Using LDA in VASP, we calculated the mean nearest-neighbour distance and density of states near the Fermi level of 8 crystals of space group I4/mcm, and the results are listed below.

```
crystal,mean nearest-neighbour distance (Å),DOS within 0.2 eV of the Fermi level (states/eV per atom)
Fe2B,2.0815,1.1
Zr2Ni,2.6497,1.0
Mo2B,2.3530,0.7
RuSn2,2.7584,0.6
W2B,2.3652,0.6
Zr2Si,2.7291,0.5
Re2B,2.3169,0.4
Al2Pt,2.6088,0.4
```

The table spans mean nearest-neighbour distance values from 2.0815 Å for Fe2B up to 2.7584 Å for RuSn2. In this table, density of states near the Fermi level and mean nearest-neighbour distance show no clear relation to each other.